## Crystals that contain yttrium and their calculated shear modulus and volume per atom

For 19 crystals that contain yttrium, the shear modulus and volume per atom were computed at the PBE level with the unnamed plane-wave code. The results are collected in the table.

```
crystal       structure  shear modulus (GPa)  volume per atom (Å³)
YSc5N6             C2/m               144.24                12.037
Y2Sc3N5          I4/mmm               133.94                12.905
Lu2YN3             Immm               132.68                13.923
YScAlN3            P3m1               109.57                11.548
YSc2In2N5          Immm               108.76                12.799
YAlIn2N4         I4/mmm               105.92                12.519
YB6               Pm-3m                79.55                 9.828
NaYZr2O6          Fm-3m                78.15                13.959
Y2O3               C2/m                63.00                13.975
Y2Si2O7          P2_1/c                62.64                13.197
YAlGa2N4             Pm                61.74                13.001
YAl2        cubic Laves                59.69                20.356
Y3GaO6               R3                57.77                13.420
Y4Ni3PtSb4        P-43m                52.43                22.202
YSb           rock salt                36.11                29.840
YRh           CsCl type                35.25                20.217
Y2BiSb           P4/mmm                33.80                30.772
La2YAlO6             Pm                33.22                17.260
Y4P3F3             P2/m                24.09                22.192
```

Among the crystals listed, YSc5N6 has the highest shear modulus, at 144.24 GPa, and Y4P3F3 the lowest, at 24.09 GPa. The shear modulus is mostly lower where the volume per atom is larger.

An exception is formed by Y2Sc3N5 and YB6: the volume per atom of Y2Sc3N5 (12.905 Å³) is larger than that of YB6 (9.828 Å³), yet its shear modulus (133.94 GPa) is higher than that of YB6 (79.55 GPa). A further exception is given by Y4Ni3PtSb4 and La2YAlO6. The volume per atom of Y4Ni3PtSb4 (22.202 Å³) is larger than that of La2YAlO6 (17.260 Å³), yet the shear modulus of Y4Ni3PtSb4 (52.43 GPa) is higher than that of La2YAlO6 (33.22 GPa). Although Lu2YN3 and Y2O3 have almost equal volumes per atom, 13.923 Å³ and 13.975 Å³, their shear moduli are clearly different, at 132.68 GPa and 63.00 GPa. Averaged over the 4 crystals that contain scandium, the shear modulus is 124.13 GPa. For the other crystals the average is 61.07 GPa.